**Crystals that contain tin compared by longitudinal speed of sound, minimum direct gap, elastic constant C12 and Young's modulus**

For 9 crystals that contain tin, the table gives longitudinal speed of sound, minimum direct gap, elastic constant C12 and Young's modulus as calculated with rev-vdW-DF2 in CP2K.

```
crystal          structure  longitudinal speed of sound (km/s)  minimum direct gap (eV)  C12 (GPa)  Young's modulus (GPa)
SnC3                 P-4m2                                 7.3                     0.60      47.16                 258.48
SrSnO3    cubic perovskite                                 6.5                     1.42      68.13                 220.72
SnC            zinc blende                                 5.9                     1.14      77.16                 205.03
ScAuSn        half-Heusler                                 4.2                     1.35      69.46                 117.69
SiSn           zinc blende                                 4.9                     0.45      36.20                  89.65
GeSnS2                 R3m                                 3.9                     0.34      25.59                  54.75
GeSnTeSe               R3m                                 3.4                     0.40      20.53                  54.31
KSnP                P6_3mc                                 3.9                     0.73      17.03                  46.51
K2Sn2SbP              P3m1                                 3.4                     0.31      15.40                  38.25
```

With 77.16 GPa, SnC has the highest elastic constant C12 in the table, while K2Sn2SbP has the lowest, 15.40 GPa. On the whole, the crystals with a higher elastic constant C12 are also those with a higher Young's modulus, with some exceptions.

Against the trend, the Young's modulus of SnC (205.03 GPa) is lower than that of SnC3 (258.48 GPa), even though the elastic constant C12 of SnC is higher, 77.16 GPa against 47.16 GPa. A clear contrast appears between SrSnO3 and ScAuSn: nearly equal in elastic constant C12 (68.13 GPa, 69.46 GPa), they differ in Young's modulus (220.72 GPa, 117.69 GPa).